Band gaps of crystals that contain lithium

We calculate the band gaps of 15 crystals that contain lithium with LDA, running Quantum ESPRESSO 7.5, and collect the results in this table. The crystal structures come from an earlier relaxation with r2SCAN. The formula alone fixes the mean atomic mass, so this column is not a calculated result.

| crystal | structure | mean atomic mass (u) | band gap (eV) |
|---|---|---|---|
| NaLiTa2Se6 | Cmmm | 86.6 | 0.000 |
| Li3Fe3PdO8 | R-3m | 28.2 | 0.000 |
| Li4AgAuSb2 | P-4m2 | 72.0 | 0.000 |
| Li2HCl | R-3m | 12.6 | 3.782 |
| LiCl | rock salt | 21.2 | 6.112 |
| Li2TaNbO6 | R3 | 38.4 | 3.548 |
| LiNO3 | R-3c | 13.8 | 3.001 |
| LiRh2As | Heusler | 71.9 | 0.000 |
| LiNbO3 | R3c | 29.6 | 3.534 |
| LiScO2 | P4_12_12 | 21.0 | 4.181 |
| LiMoSe2 | R-3m | 65.2 | 0.000 |
| LiF | rock salt | 13.0 | 9.068 |
| NaLiY2S4 | P-1 | 42.0 | 1.790 |
| BaLiF3 | cubic perovskite | 40.3 | 6.560 |
| LiAuSb | P4_222 | 108.6 | 0.000 |

In most cases, a crystal whose mean atomic mass is higher has a smaller band gap. BaLiF3 and LiNO3 run against this tendency: BaLiF3 has the higher mean atomic mass (40.3 u against 13.8 u), yet its band gap is larger (6.560 eV against 3.001 eV).

Calculations of this kind cannot tell whether every crystal here can be made. Some of them exist only on paper.